**Summary of effective electron mass and band gap for crystals that contain oxygen**

Below are 9 crystals that contain oxygen. Their effective electron mass and band gap were calculated using SCAN as implemented in VASP 6.6.1. The geometries used here come from an earlier relaxation with PBEsol. The mean atomic mass column is derived from the formula and is not a result of the runs.

```
crystal     structure  electron mass (mₑ)  band gap (eV)  mean atomic mass (u)
Al2O3            C2/m                0.39           5.38                 20.39
Zn3N2O8        P2_1/c                0.40           3.55                 27.09
HfTi3O8          C222                0.72           2.67                 37.51
Zr4HfO10       I4/mmm                0.88           3.92                 46.89
Sr2ZrSnO6        Pmm2                0.33           3.31                 48.12
SnAsO3          Fm-3m                0.23           0.58                 48.33
Ba3ZrTi2O9       Pmm2                0.81           2.61                 49.53
KLaSn2O6       P4/mmm                0.23           2.14                 51.14
Hf2TiO6         P-3m1                2.15           2.24                 55.65
```

The largest band gap belongs to Al2O3 (5.38 eV), the smallest band gap to SnAsO3 (0.58 eV). The mean atomic mass generally runs against the band gap: where one is larger, the other is usually lower. The tendency does not hold for Hf2TiO6 against SnAsO3: the band gap is larger for Hf2TiO6 (2.24 eV against 0.58 eV), whereas its mean atomic mass is higher (55.65 u against 48.33 u). Averaged over the 3 crystals that contain tin, the band gap is 2.01 eV. For the others it is 3.40 eV.